Minimum direct gap, electron affinity and ionisation energy of films with (100) faces that contain oxygen

For each of 13 films with (100) faces that contain oxygen the table gives minimum direct gap, electron affinity and ionisation energy from r2SCAN calculations run in VASP 6.6.1. Relaxation of the structures had been done earlier, with PBEsol.

| crystal | crystal structure | film | minimum direct gap (eV) | electron affinity (eV) | ionisation energy (eV) |
|---|---|---|---|---|---|
| TiO2(100) | rutile | 9.2 Å | 2.816 | 5.3 | 8.086 |
| Mg10Zn3Sn2O15(100) | – | 13 Å, Sn at the surface | 1.377 | 4.3 | 5.408 |
| GaNO4(100) | I-4 | 9.1 Å | 3.618 | 4.6 | 8.100 |
| Mg4ZnO5(100) | – | 13 Å, Mg at the surface | 0.522 | 3.9 | 4.388 |
| SiGeO4(100) | Cmmm | 12.1 Å | 3.493 | 5.0 | 8.447 |
| KLaTiO4(100) | P4/nmm | 9.5 Å | 2.962 | 1.8 | 4.678 |
| ZrHfO4(100) | Pmmn | 3.6 Å | 4.220 | 2.2 | 6.389 |
| Y3P3Se2O10(100) | – | 10 Å, Se at the surface | 2.266 | 2.5 | 4.798 |
| ZrO2(100) | P4_2/nmc | 14.3 Å | 3.996 | 2.0 | 5.996 |
| Li2CdSiO4(100) | C2/m | 19.2 Å | 2.574 | 0.5 | 2.813 |
| Zr2SO3(100) | – | 10 Å, S at the surface | 2.010 | 5.2 | 6.879 |
| La2Si3N4O3(100) | P-42_1m | 11.7 Å | 2.343 | 1.9 | 4.153 |
| HfTiO4(100) | – | 8 Å, O at the surface | 3.795 | 3.7 | 7.146 |

In this table, a higher ionisation energy usually comes with a larger electron affinity. The tendency fails for ZrO2(100) compared with Mg4ZnO5(100). Its ionisation energy is higher (5.996 eV against 4.388 eV), but its electron affinity is smaller (2.0 eV against 3.9 eV).

The same deviation occurs for GaNO4(100) and Zr2SO3(100). With 8.100 eV against 6.879 eV, GaNO4(100) has the higher ionisation energy, yet its electron affinity of 4.6 eV is smaller than the 5.2 eV of Zr2SO3(100). The ionisation energy is highest for SiGeO4(100) (8.447 eV) and lowest for Li2CdSiO4(100) (2.813 eV).